Table lists 9 sheets that contain selenium with mean nearest-neighbour distance and density of states near the Fermi level, calculated with PBEsol in VASP 6.6.1.

| crystal | mean nearest-neighbour distance (Å) | DOS within 0.2 eV of the Fermi level (states/eV per atom) |
|---|---|---|
| ZrSnSe4 | 2.684 | 0.202 |
| Mo2SnTeSeS4 | 2.466 | 0.240 |
| HfSnTe2Se2 | 2.726 | 0.251 |
| TaCrSe4 | 2.495 | 0.388 |
| AlPTe2Se2 | 2.557 | 0.398 |
| TiWSeS3 | 2.419 | 0.506 |
| W2SnSe3S3 | 2.481 | 0.530 |
| CrSe2 | 2.454 | 0.843 |
| NbSeO | 2.250 | 1.200 |

Where the density of states near the Fermi level is higher, the mean nearest-neighbour distance is mostly smaller. Exception: AlPTe2Se2 has the higher density of states near the Fermi level (0.398 states/eV per atom vs 0.240 states/eV per atom for Mo2SnTeSeS4), but its mean nearest-neighbour distance is larger (2.557 Å vs 2.466 Å). The 4 crystals that contain tin average 0.306 states/eV per atom in density of states near the Fermi level. The others average 0.667 states/eV per atom.